# Calculated band gap, electron affinity and ionisation energy of films that contain aluminium

The table below lists the band gap, electron affinity and ionisation energy of 13 films that contain aluminium. All values were calculated with PBEsol in SIESTA. The structures used here had been relaxed beforehand with a different method, r2SCAN.

```
crystal,crystal structure,film,band gap (eV),electron affinity (eV),ionisation energy (eV)
ScAlN2(010),Cm,5.1 Å,2.06,2.13,4.194
Al2CO(11-20),P-6m2,6.9 Å,2.37,2.84,5.211
Sc2AlIn3N6(010),C2/m,9.6 Å,0.44,3.36,3.800
AlGa2N3(100),Cmc2_1,9.5 Å,2.30,3.56,5.868
Al2Ga3Sb5(100),Imm2,4.3 Å,1.24,3.62,4.862
Al3AsPN(010),Imm2,7.4 Å,0.70,3.96,4.664
AlGa2As2P(010),Cm,7.9 Å,1.15,4.05,5.198
ScAl2GaO6(10-10),P-3m1,5.4 Å,2.29,4.13,6.427
AlGaIn2P4(010),Cm,10.0 Å,1.06,4.23,5.285
AlAs(110),zinc blende,12.1 Å,1.01,4.26,5.276
AlGaIn4N6(010),Cm,5.1 Å,0.26,4.41,4.663
AlInSbP(11-20),R3m,6.4 Å,0.42,4.61,5.025
AlGaInAs3(11-20),P3m1,6.2 Å,0.44,4.70,5.136
```

As a rule, where the band gap is larger, the electron affinity is smaller. The tendency does not hold for ScAl2GaO6(10-10) compared with Sc2AlIn3N6(010). With 2.29 eV its band gap is larger than the 0.44 eV of Sc2AlIn3N6(010), while its electron affinity of 4.13 eV is larger than 3.36 eV.